The table below lists the c-axis phonon-limited resistivity at 300 K, maximum zone-centre phonon frequency without LO shift and minimum optical phonon frequency of 8 crystals that contain barium, which I calculated with PBEsol in the unnamed code.

```
crystal             c-axis phonon-limited resistivity at 300 K (μΩ cm)  max. phonon at Γ, no LO shift (cm⁻¹)  min. optical phonon at Γ (cm⁻¹)
BaNaNb2O6 (P4/mmm)                                                  13                                744.26                            55.97
BaLi5 (P6/mmm)                                                      30                                325.88                            66.80
BaAl4 (I4/mmm)                                                      51                                342.97                            77.29
BaMgGa3 (I-4m2)                                                     44                                233.82                            79.60
BaGa3Cu (I4mm)                                                      31                                176.33                            81.59
BaMg4 (I4/mmm)                                                      31                                229.72                            82.95
BaAl2AuGe (I4mm)                                                    70                                281.41                            83.17
BaCuGe3 (I4mm)                                                      63                                206.21                           100.21
```

- The c-axis phonon-limited resistivity at 300 K ranges from 13 μΩ cm for BaNaNb2O6 to 70 μΩ cm for BaAl2AuGe.
- As a rule in this table, a higher c-axis phonon-limited resistivity at 300 K goes together with a higher minimum optical phonon frequency.
- I note BaAl4 against BaMg4 as an exception: the c-axis phonon-limited resistivity at 300 K is 51 μΩ cm vs. 31 μΩ cm, so the c-axis phonon-limited resistivity at 300 K of BaAl4 is higher, while its minimum optical phonon frequency, 77.29 cm⁻¹, is lower than the 82.95 cm⁻¹ I get for BaMg4.